**The elastic constant C12, elastic constant C13, elastic constant C33 and mean nearest-neighbour distance of crystals that contain sulfur**

Listed below are the elastic constant C12, elastic constant C13, elastic constant C33 and mean nearest-neighbour distance of 7 crystals that contain sulfur, each of them calculated at the GFN1-xTB level with tblite.

<table>
<tr><th>crystal</th><th>C12 (GPa)</th><th>C13 (GPa)</th><th>C33 (GPa)</th><th>mean nearest-neighbour distance (Å)</th></tr>
<tr><td>NbWMo2S8 (P-6m2)</td><td>40.5</td><td>13.1</td><td>91</td><td>2.438</td></tr>
<tr><td>TaMo3S8 (P-6m2)</td><td>46.3</td><td>12.7</td><td>87</td><td>2.456</td></tr>
<tr><td>TaW2MoS8 (P3m1)</td><td>42.9</td><td>13.5</td><td>87</td><td>2.432</td></tr>
<tr><td>ZrWSe3S (P3m1)</td><td>46.9</td><td>15.9</td><td>71</td><td>2.561</td></tr>
<tr><td>W2Mo2TeS7 (P3m1)</td><td>29.9</td><td>16.4</td><td>103</td><td>2.455</td></tr>
<tr><td>TaWMo2S8 (P-6m2)</td><td>44.5</td><td>13.2</td><td>89</td><td>2.443</td></tr>
<tr><td>NbMo3Se4S4 (P3m1)</td><td>31.5</td><td>11.2</td><td>92</td><td>2.497</td></tr>
</table>

The highest elastic constant C33 in the table is found for W2Mo2TeS7, namely 103 GPa, and the lowest for ZrWSe3S, namely 71 GPa. Broadly speaking, the elastic constant C33 falls as the elastic constant C12 rises in this set, so that crystals with a higher elastic constant C12 mostly show a lower elastic constant C33. An exception can be seen in TaWMo2S8 compared with TaW2MoS8, since TaWMo2S8 has a higher elastic constant C12 (44.5 GPa as opposed to 42.9 GPa) but a higher elastic constant C33 (89 GPa as opposed to 87 GPa).